Calculated maximum gap near the Fermi level and maximum atomic spin moment of point defects in crystals that contain aluminium

Listed below are 6 point defects in crystals that contain aluminium with their maximum gap near the Fermi level and maximum atomic spin moment. These are calculated values, obtained with r2SCAN+D4 in VASP 6.6.1. For the structures themselves, I relied on an earlier relaxation with r2SCAN.

| crystal | crystal structure | defect | max. gap near the Fermi level (eV) | max. spin moment of an atom (μB) |
|---|---|---|---|---|
| Al2SbAs | P3m1 | As-on-Al antisite (site 6 of 6), cell of 48 atoms | 0.2 | 0.000 |
| Al3SbAs2 | I-4m2 | Al-on-Sb antisite, cell of 30 atoms | 0.5 | 0.163 |
| Al2GaInS6 | R3 | Hg-doped, cell of 30 atoms | 1.6 | 0.092 |
| Sr3AlO4F | I4/mcm | Cd-doped, cell of 36 atoms | 3.9 | 0.196 |
| AlGaO3 | R32 | Al vacancy, cell of 39 atoms | 4.2 | 0.527 |
| Al2SiO5 | P-1 | Si vacancy (site 1 of 2), cell of 31 atoms | 4.2 | 0.740 |

The mean maximum gap near the Fermi level is 4.1 eV for the 3 crystals that contain oxygen, against 0.8 eV for the rest. The maximum gap near the Fermi level and the maximum atomic spin moment tend to rise together: crystals with a larger maximum gap near the Fermi level mostly show a larger maximum atomic spin moment. For Hg-doped Al2GaInS6 and the Al-on-Sb antisite in Al3SbAs2 the tendency is reversed. The maximum gap near the Fermi level is 1.6 eV for Hg-doped Al2GaInS6 and 0.5 eV for the Al-on-Sb antisite in Al3SbAs2, while the maximum atomic spin moment is 0.092 μB and 0.163 μB, so that the maximum atomic spin moment of Hg-doped Al2GaInS6 is smaller despite its larger maximum gap near the Fermi level.